Exercise: outward shift of the neighbours and maximum shift of a host atom across point defects in crystals that contain arsenic

Using tblite 0.8.0 with GFN1-xTB, outward shift of the neighbours and maximum shift of a host atom were computed for 14 point defects in crystals that contain arsenic, and these values make up the table below.

```
crystal      crystal structure                                                                              defect  mean outward shift of neighbours (Å)  max. shift of a host atom (Å)
Ga3AlAs4                    Cm                                                 Ga-on-Al antisite, cell of 32 atoms                                 0.060                            0.1
GaAl3As4                   R3m  As vacancy (site 2 of 4), −2% biaxial strain in the (0001) plane, cell of 31 atoms                                -0.541                            0.8
AlGa3As3P                 Amm2                                                        Al vacancy, cell of 31 atoms                                -0.087                            0.1
Ga2AsP                     R3m                                                  As-on-P antisite, cell of 28 atoms                                 0.041                            0.0
Al3AsP2                   P3m1                                 Al vacancy (next to 3 As and 1 P), cell of 23 atoms                                -0.115                            0.1
In4As3P                  I-42m                                                  As-on-P antisite, cell of 32 atoms                                 0.048                            0.0
Ga2InAsP2                 Imm2                                                 Ga-on-In antisite, cell of 30 atoms                                -0.163                            0.2
In6SbAs2P3               P-4m2                                                 Sb-on-As antisite, cell of 24 atoms                                 0.155                            0.6
Al3GaAs2P2                  Cm                          P-on-As antisite (next to 2 Al and 2 Ga), cell of 32 atoms                                -0.050                            0.1
Ga5BAs6                   Pmm2                                          Ga vacancy (site 3 of 3), cell of 23 atoms                                -0.164                            0.2
Al3As2P                  I-4m2                                  As-on-Al antisite (next to 4 As), cell of 54 atoms                                 0.233                            0.2
Al2GaAs2P                 P3m1                          Ga-on-Al antisite (next to 1 As and 3 P), cell of 24 atoms                                 0.061                            0.1
Al3Ga2As2P3                 Cm                          As-on-Ga antisite (next to 2 As and 2 P), cell of 30 atoms                                 0.125                            0.5
Al5As2P3                   R3m                                          Al vacancy (site 2 of 5), cell of 29 atoms                                -0.141                            0.2
```

Comparing maximum shift of a host atom with outward shift of the neighbours row by row, no consistent pattern appears. Among the crystals, 11 contain phosphorus. Their mean outward shift of the neighbours is 0.010 Å, while that of the others is -0.215 Å. Reading down the column, the As-on-Al antisite in Al3As2P has the largest outward shift of the neighbours, 0.233 Å, and the As vacancy in GaAl3As4 the smallest, -0.541 Å.